# Calculated maximum lasting d-shell moment and maximum instantaneous d-shell moment of crystals that contain oxygen

The table below lists the maximum lasting d-shell moment and maximum instantaneous d-shell moment of 11 crystals that contain oxygen, calculated with PBEsol+DMFT in w2dynamics. The geometries were taken from an earlier relaxation carried out with r2SCAN. DMFT describes the paramagnet at 600 K. Mean atomic masses are included for reference. They follow from the formula and are not outputs of the calculations.

| crystal | structure | mean atomic mass (u) | max. lasting moment of a d shell (μB) | max. instantaneous moment of a d shell (μB) |
|---|---|---|---|---|
| TaNbH2O6 | R3 | 37 | 0.00 | 1.34 |
| CaCu2O3 | Pmmn | 36 | 0.82 | 0.93 |
| NbO2 | fluorite | 42 | 0.90 | 1.48 |
| Sr2CaRuO6 | I4/m | 41 | 1.44 | 2.10 |
| Ba6Pd5O15 | R32 | 61 | 1.66 | 1.75 |
| BaWMoO6 | P312 | 57 | 1.71 | 2.11 |
| Lu2WMoO8 | Immm | 63 | 1.82 | 2.18 |
| VIn3O6 | R3 | 49 | 1.96 | 2.14 |
| Ca3HfCrO7 | I4mm | 39 | 1.97 | 2.32 |
| CrWPO | P4/nmm | 71 | 3.37 | 3.52 |
| TiFeO3 | R-3 | 30 | 3.81 | 3.84 |

Of the crystals in the table, TiFeO3 has the largest maximum lasting d-shell moment at 3.81 μB, and TaNbH2O6 the smallest at 0.00 μB. A larger maximum instantaneous d-shell moment mostly goes together with a larger maximum lasting d-shell moment in this table. The tendency does not hold for TaNbH2O6 and CaCu2O3: with 1.34 μB the maximum instantaneous d-shell moment of TaNbH2O6 is larger than the 0.93 μB of CaCu2O3, while the maximum lasting d-shell moment of TaNbH2O6, 0.00 μB, is smaller than that of CaCu2O3, 0.82 μB.